The values in this table come from PBE calculations in Quantum ESPRESSO and cover the mean nearest-neighbour distance, density and effective hole mass of 8 crystals that contain bismuth.

| crystal | structure | mean nearest-neighbour distance (Å) | density (g/cm³) | hole mass (mₑ) |
|---|---|---|---|---|
| Bi2O3 | R-3c | 2.287 | 9.169 | 1.3 |
| BiFeO3 | R3m | 1.982 | 7.805 | 1.3 |
| CsBiO2 | R-3m | 2.626 | 7.545 | 1.6 |
| B3BiSbAs | P3m1 | 2.195 | 6.847 | 0.2 |
| LiBeBi | P4/nmm | 2.716 | 6.491 | 0.2 |
| CuBiS2 | Pnma | 2.386 | 6.243 | 5.0 |
| Ba2TaBiSe6 | Fm-3m | 2.830 | 6.097 | 0.5 |
| Cs4TaBiBr12 | P-3m1 | 2.922 | 4.069 | 2.4 |

Bi2O3 has the highest density in the table, at 9.169 g/cm³, and Cs4TaBiBr12 the lowest, at 4.069 g/cm³. The table shows a tendency for the density to decrease as the mean nearest-neighbour distance increases. Counter to this tendency, the density of Bi2O3 (9.169 g/cm³) is higher than that of BiFeO3 (7.805 g/cm³), even though the mean nearest-neighbour distance of Bi2O3 is larger (2.287 Å vs 1.982 Å). For the 3 crystals that contain oxygen, the mean density comes to 8.173 g/cm³. The remaining crystals average 5.949 g/cm³. Measured volumes are usually slightly smaller than those from PBE, so PBE densities are usually slightly too low.